### Calculation of effective electron mass and mean nearest-neighbour distance for crystals that contain germanium

The effective electron mass and mean nearest-neighbour distance of 12 crystals that contain germanium were obtained from rev-vdW-DF2 calculations performed with Quantum ESPRESSO and are collected in the table.

```
crystal       structure  electron mass (mₑ)  mean nearest-neighbour distance (Å)
Ge3SnSe2S2           Pm                0.24                               2.5077
ZnGeO2             P4mm                0.91                               2.0223
Ge2SeS           Pmc2_1                0.25                               2.4863
GeSnS3           P2_1/c                0.83                               2.3239
Ge4Te2SeS            P1                0.23                               2.5957
Ge4TeSe2S            Pm                0.27                               2.5584
GeF2         P2_12_12_1                1.22                               1.9064
Ge2Sn2TeSe3          Pm                0.29                               2.6872
GeBi2Te4           R-3m                0.12                               3.0482
Ge3SnTe2Se2          Pm                0.20                               2.7051
Ge2As2Te5         P-3m1                0.08                               2.9053
Ge4TeSeS2            Pm                0.31                               2.5254
```

A larger effective electron mass is, in most cases, accompanied by a smaller mean nearest-neighbour distance. Ge2Sn2TeSe3 goes against this: its effective electron mass is larger than that of Ge3SnSe2S2 (0.29 mₑ against 0.24 mₑ), yet its mean nearest-neighbour distance is larger (2.6872 Å against 2.5077 Å). A mean effective electron mass of 0.21 mₑ is obtained for the 7 crystals that contain tellurium, compared with 0.69 mₑ for the rest.

The possibility of making all of these crystals is not shown by these calculations, and some of the crystals exist only on paper.